For 13 crystals that contain cadmium, we collect here the longitudinal speed of sound, formation energy and transverse speed of sound as obtained from MACE-MPA-0 calculations carried out in MACE.

| crystal | structure | longitudinal speed of sound (km/s) | formation energy (eV/atom) | transverse speed of sound (km/s) |
|---|---|---|---|---|
| Cd6TeSeS4 | C222 | 3.6 | -0.598 | 1.688 |
| Mg2ZnCdO4 | R-3m | 6.5 | -2.031 | 3.478 |
| Cd4B3SbO10 | Cm | 4.7 | -1.826 | 2.385 |
| CdCoNiGe | P4mm | 4.6 | -0.068 | 2.317 |
| MgSc2Al2CdO8 | Pm | 7.4 | -2.983 | 3.617 |
| MgCd2SeS2 | P3m1 | 4.1 | -0.860 | 1.919 |
| Cd2PI | R-3m | 3.2 | -0.222 | 1.470 |
| Mg2Zn2CdCuO6 | Cm | 5.7 | -1.700 | 2.573 |
| Mg3Zn2CdO6 | P3m1 | 6.7 | -2.065 | 3.603 |
| MgCdO2 | R3m | 5.3 | -1.906 | 2.550 |
| Mg2ZnCd5O8 | Cm | 4.9 | -1.592 | 2.179 |
| Ti3Cd2O8 | R-3m | 6.4 | -2.517 | 3.133 |
| Zn3CdTe2SeS | Pmm2 | 3.8 | -0.572 | 1.968 |

Of all entries, CdCoNiGe shows the highest formation energy and MgSc2Al2CdO8 the lowest. On the whole, the longitudinal speed of sound is lower where the formation energy is higher, although the trend is not strict. An example of an exception is provided by CdCoNiGe and Cd6TeSeS4. The formation energy is higher for CdCoNiGe (-0.068 eV/atom) than for Cd6TeSeS4 (-0.598 eV/atom), but the longitudinal speed of sound is higher for CdCoNiGe, at 4.6 km/s against 3.6 km/s.